For 11 crystals that contain carbon, the mean nearest-neighbour distance and formation energy were computed at the MACE-MPA-0 level with MACE. The values are given in the table.

| crystal | mean nearest-neighbour distance (Å) | formation energy (eV/atom) |
|---|---|---|
| Nb3C2 (P6_3/mmc) | 2.177 | -0.381 |
| Si3Sn4C9 (P3m1) | 1.915 | 0.902 |
| Si6GeC (Pm) | 2.161 | 0.193 |
| TaNb2VC3 (R3m) | 2.163 | -0.549 |
| Si3Sn2Pb2C3 (R3m) | 2.187 | 0.589 |
| HfTiC2 (P4/mmm) | 2.257 | -0.890 |
| Ni2BC (Pbcm) | 1.814 | 0.180 |
| NbWC (P4/nmm) | 2.131 | -0.319 |
| TaNb3C4 (C2/m) | 2.237 | -0.573 |
| TiTaAlC (P-6m2) | 2.321 | -0.657 |
| NbVC (P4/nmm) | 2.072 | -0.436 |

- The data showed a general tendency for the formation energy to be lower where the mean nearest-neighbour distance was larger.
- One deviation concerned Si3Sn2Pb2C3 and NbVC. Although Si3Sn2Pb2C3 had the larger mean nearest-neighbour distance, with 2.187 Å against 2.072 Å, its formation energy (0.589 eV/atom) was higher than that of NbVC (-0.436 eV/atom).
- Among these crystals, the mean nearest-neighbour distance was largest for TiTaAlC, with 2.321 Å, and smallest for Ni2BC, with 1.814 Å.